All values in the table come from PET-OMAD-S+D3(BJ) calculations in UPET, and they cover the Debye temperature and elastic constant C33 of 9 crystals of four elements.

\begin{tabular}{lrr}
\hline
crystal & elastic Debye temperature (K) & C33 (GPa) \\
\hline
YScAl2N4 (P-42m) & 484 & 204.43 \\
Li2NbBiO6 (R3) & 426 & 147.90 \\
Mg2SiSnN4 (I-4) & 556 & 174.83 \\
AlAgSi2N4 (I-4) & 666 & 304.45 \\
SrCaPBr (P4/mmm) & 313 & 141.08 \\
Li2BiAsO6 (R3) & 379 & 105.19 \\
LiAlSi2N4 (I-4) & 943 & 263.81 \\
Zn2SiGeSb4 (I-4) & 247 & 80.05 \\
Li2BiSbO6 (R3) & 327 & 98.96 \\
\hline
\end{tabular}

There is a tendency for a higher elastic constant C33 to come with a higher Debye temperature. YScAl2N4 doesn't follow this. Its elastic constant C33 is higher than that of Mg2SiSnN4 (204.43 GPa against 174.83 GPa), yet its Debye temperature, 484 K, is lower than the 556 K of Mg2SiSnN4. A mean elastic constant C33 of 257.56 GPa holds for the 3 crystals that contain aluminium, compared with 124.67 GPa for the others.